This table records the Fermi velocity and net spin moment per atom calculated for 8 crystals that contain cobalt. SIESTA was used with BLYP throughout. Structural relaxation had been done beforehand with PBEsol.

| crystal | mean Fermi velocity (×10⁵ m/s) | net moment per atom (μB) |
|---|---|---|
| CoNi (R-3m) | 3.53 | 1.12 |
| CoPd (C2/m) | 2.73 | 1.08 |
| CoCu3 (Cmmm) | 3.50 | 0.33 |
| Ti2Co (I4/mmm) | 2.80 | 0.06 |
| CoAg (R-3m) | 3.31 | 0.83 |
| CoCu3 (Pmmm) | 3.11 | 0.37 |
| FeCoPt2 (Pmmm) | 3.10 | 1.37 |
| Co2NiRu (Cm) | 2.50 | 0.75 |

The calculated net spin moment per atom was largest for FeCoPt2 (1.37 μB) and smallest for Ti2Co (0.06 μB). In this set of crystals, the net spin moment per atom gave no clear indication of the Fermi velocity.